For 16 crystals that contain silicon, the shear modulus, mean nearest-neighbour distance, longitudinal speed of sound and maximum zone-centre phonon frequency without LO shift were calculated with PET-OMat-S, using UPET, and are collected in the table that follows.

| crystal | shear modulus (GPa) | mean nearest-neighbour distance (Å) | longitudinal speed of sound (km/s) | max. phonon at Γ, no LO shift (cm⁻¹) |
|---|---|---|---|---|
| VW2Si6 (Immm) | 151.0 | 2.5854 | 7.04 | 443.2 |
| TaNbWSi6 (I4mm) | 131.2 | 2.6514 | 6.68 | 401.9 |
| HfMoSi (Ima2) | 82.5 | 2.6174 | 5.27 | 383.0 |
| Ti3NiSi8 (Cmmm) | 79.7 | 2.5124 | 7.77 | 398.6 |
| Hf2SiN4 (Cc) | 77.0 | 1.8835 | 5.43 | 867.7 |
| TiMnSi2 (P2_1) | 71.8 | 2.3909 | 6.88 | 455.7 |
| CdNiSi2O6 (C2/c) | 52.8 | 1.7388 | 5.98 | 978.9 |
| Si10GeSn (Cm) | 52.5 | 2.3916 | 6.98 | 490.8 |
| SiGe8C (Imm2) | 48.9 | 2.3553 | 5.22 | 474.8 |
| Si5Sn (Imm2) | 48.8 | 2.3982 | 6.65 | 489.8 |
| Ti2ZnSi (Pmmm) | 44.8 | 2.7425 | 5.92 | 324.9 |
| TiPt6Si2 (P-6) | 43.1 | 2.5177 | 4.09 | 327.9 |
| Si5Pb (C2/m) | 39.8 | 2.4064 | 5.42 | 482.8 |
| Ni4Si3Ge (R3) | 35.0 | 2.3775 | 5.53 | 357.7 |
| Si2Ge7Sn3 (Cm) | 33.9 | 2.5216 | 4.47 | 358.9 |
| Ag2SiTe3 (Cmc2_1) | 12.8 | 2.6202 | 3.15 | 347.8 |

In most cases, the crystals whose longitudinal speed of sound is higher are also those whose shear modulus is higher. The tendency does not hold in every case. Compare Si5Sn and HfMoSi: the former has the higher longitudinal speed of sound (6.65 km/s against 5.27 km/s), but its shear modulus is lower (48.8 GPa against 82.5 GPa).